## Maximum atomic spin moments of crystals that contain oxygen

We have now calculated the maximum atomic spin moments for 12 crystals that contain oxygen, using rMS-RPBEl in VASP, and the results are collected in the table. The crystal structures were relaxed beforehand with r2SCAN. Unlike the other columns, the mean atomic mass comes straight from the formula rather than from the calculations.

| crystal | structure | mean atomic mass (u) | max. spin moment of an atom (μB) |
|---|---|---|---|
| MnCuO2 | I4_122 | 37.62 | 3.40 |
| Mn3CuO4 | Fmmm | 36.54 | 3.26 |
| Ta2CuO6 | Cmmm | 57.94 | 0.68 |
| ZnCuSn2O6 | R3 | 46.23 | 0.67 |
| ZnCuSi2O6 | R3 | 28.11 | 0.66 |
| La2NiO4 | I4/mmm | 57.22 | 1.61 |
| MnCu3O4 | Fmmm | 38.70 | 3.55 |
| MnO | P4_2/mmc | 35.47 | 3.54 |
| Ta2NiO6 | Cmmm | 57.40 | 1.65 |
| Hf2ZnCuO6 | R3 | 58.19 | 0.67 |
| VO2 | rutile | 27.65 | 1.12 |
| Y5Mo2O12 | C2/m | 43.60 | 0.33 |

The mean atomic mass and the maximum atomic spin moment don't seem to be connected in any clear way here. Of the crystals in the table, MnCu3O4 has the largest maximum atomic spin moment, at 3.55 μB, and Y5Mo2O12 the smallest, at 0.33 μB. The mean maximum atomic spin moment is 3.44 μB among the 4 crystals that contain manganese and 0.92 μB among those that don't.